Calculations with PET-MAD-S 1.6 in UPET gave the formation energy, density and mean nearest-neighbour distance of 15 crystals that contain sulfur. These values are collected in the table. The mean atomic mass comes from the formula alone. No calculation is needed for it.

```
crystal             mean atomic mass (u)  formation energy (eV/atom)  density (g/cm³)  mean nearest-neighbour distance (Å)
InPS4 (I-4)                         45.7                      -0.529             3.01                               2.1221
K2TaAgS4 (Fddd)                     61.9                      -1.240             3.68                               2.5846
MgZn3PbS5 (R3m)                     58.8                      -0.996             4.32                               2.4043
ZnCd3S4 (Amm2)                      66.4                      -0.858             4.63                               2.4388
ZnCd3S4 (Cm)                        66.4                      -0.864             4.63                               2.4485
CuS (P6_3/mmc)                      47.8                      -0.299             4.73                               2.1913
Be6Te5S (Cm)                        60.3                      -0.559             4.75                               2.3081
Mg2Ag2CS (P4mm)                     51.4                       0.014             4.80                               2.2625
Cs2HgTeS (Pmc2_1)                  125.2                      -0.997             4.85                               2.9171
Ge3Sb2Te3S3 (Cm)                    85.5                      -0.088             4.96                               2.5604
Sn4PbS5 (I4/mmm)                    84.2                      -0.479             5.55                               2.8607
InS (CsCl type)                     73.4                      -0.242             5.93                               2.9889
CdSnPbS3 (Pm)                       89.1                      -0.599             5.94                               2.6601
Li2PdPt2SN8 (C2/m)                  46.8                       0.711             7.26                               1.8920
Ta4SeS (P4mm)                      139.1                      -0.621            12.59                               2.6500
```

The mean nearest-neighbour distance ranges from 1.8920 Å for Li2PdPt2SN8 to 2.9889 Å for InS. Where the mean nearest-neighbour distance is larger, the mean atomic mass is mostly higher too. Check InS and Ta4SeS for yourself. InS has the larger mean nearest-neighbour distance (2.9889 Å, against 2.6500 Å for Ta4SeS), yet its mean atomic mass (73.4 u) is lower than that of Ta4SeS (139.1 u). Compare CdSnPbS3 and Ta4SeS. Their mean nearest-neighbour distance is close, at 2.6601 Å and 2.6500 Å. Their mean atomic mass is far apart, at 89.1 u and 139.1 u.